For 17 point defects in crystals that contain zinc, the maximum gap near the Fermi level, distance to the site's neighbours and change in volume per atom were calculated with r2SCAN. The calculations were done in the unnamed plane-wave code. The table shows the results.

```
crystal	crystal structure	defect	max. gap near the Fermi level (eV)	mean distance to neighbours (Å)	change in volume (%)
BaZn2O3	Immm	25% In	1.4	2.202	7.355
MgZnSi2O6	R3	In-doped, cell of 40 atoms	4.7	2.087	4.066
ZnAl2O4	spinel	25% Se	2.2	2.151	3.952
Zn2SeS	P-4m2	Cl-doped, cell of 32 atoms	2.1	2.594	2.521
Cu2ZnSnS4	I-42m	Se-doped, cell of 32 atoms	0.4	2.679	2.308
Zn2GaCuS4	I-42m	Al-doped, cell of 32 atoms	1.7	2.288	1.391
ZnCu2SiTe4	I-42m	Hg-doped, cell of 32 atoms	0.4	2.817	1.370
ZnHgS2	P3m1	Cl-doped, cell of 36 atoms	0.5	2.795	1.193
Zn2CdHgSe2S2	Pm	In-doped, cell of 32 atoms	0.9	2.592	0.890
MgZn4CdO6	Cm	Ga-doped, cell of 24 atoms	1.1	1.895	0.800
MgZn2Cd2S5	R3m	Se-doped, cell of 40 atoms	2.1	2.495	0.733
Zn2Si2As3P	C2	Ga-doped, cell of 48 atoms	1.4	2.407	0.367
ZnF2	rutile	Al-doped, cell of 48 atoms	4.2	1.831	0.250
ZnTe	zinc blende	3.7% Cl	1.5	2.656	0.076
MgZnSe2	R-3m	P-doped, cell of 52 atoms	0.8	2.572	-0.294
ZnIn2SnAs4	I-42m	P-doped, cell of 32 atoms	0.2	2.526	-0.663
Mg5ZnO6	Amm2	10% Li	3.3	2.081	-1.064
```

Among these crystals, the maximum gap near the Fermi level is largest for In-doped MgZnSi2O6, with 4.7 eV. It is smallest for P-doped ZnIn2SnAs4, with 0.2 eV. In most cases, a larger distance to the site's neighbours goes with a smaller maximum gap near the Fermi level. One exception can be seen when Cl-doped Zn2SeS is compared with Ga-doped MgZn4CdO6. Cl-doped Zn2SeS has the larger distance to the site's neighbours, 2.594 Å against 1.895 Å. But its maximum gap near the Fermi level is larger, 2.1 eV against 1.1 eV. Se-doped MgZn2Cd2S5 and P-doped ZnIn2SnAs4 have nearly the same distance to the site's neighbours, 2.495 Å and 2.526 Å. Their maximum gap near the Fermi level, however, is clearly different: 2.1 eV against 0.2 eV. The mean maximum gap near the Fermi level differs between two groups. It is 2.5 eV for the 5 crystals that contain oxygen. It is 1.4 eV for the others.